**Table of densities of states near the Fermi level: crystals that contain antimony**

Listed here are the densities of states near the Fermi level of 9 crystals that contain antimony, as obtained from LAK calculations run in VASP. Before these calculations, all structures were relaxed with rev-vdW-DF2. Unlike the other columns, the mean atomic mass is taken from the formula, not from the calculations.

```
crystal            DOS within 0.2 eV of the Fermi level (states/eV per atom)  mean atomic mass (u)
Ge2Sb2O5 (P-3m1)                                                       0.073                  52.1
ScGe2SbO5 (P3m1)                                                       0.187                  43.6
BSbN2 (Pmmn)                                                           0.207                  40.1
B2SbN (P-3m1)                                                          0.246                  39.3
InGe2SbO5 (P3m1)                                                       0.291                  51.3
AuGe2SbO5 (P3m1)                                                       0.313                  60.4
SiPbBiSb (R3m)                                                         0.325                 141.5
CdSiSbCl (P3m1)                                                        0.512                  74.4
Ti2SbAsTe5 (P3m1)                                                      0.737                 103.4
```

The density of states near the Fermi level ranges from 0.073 states/eV per atom for Ge2Sb2O5 to 0.737 states/eV per atom for Ti2SbAsTe5. On the whole, a higher density of states near the Fermi level goes together with a higher mean atomic mass in this table. Compare B2SbN with Ge2Sb2O5. The density of states near the Fermi level of B2SbN is higher (0.246 states/eV per atom against 0.073 states/eV per atom), while its mean atomic mass is lower (39.3 u against 52.1 u), contrary to the tendency. The 4 crystals that contain germanium have a mean density of states near the Fermi level of 0.216 states/eV per atom. For the others, the mean is 0.405 states/eV per atom.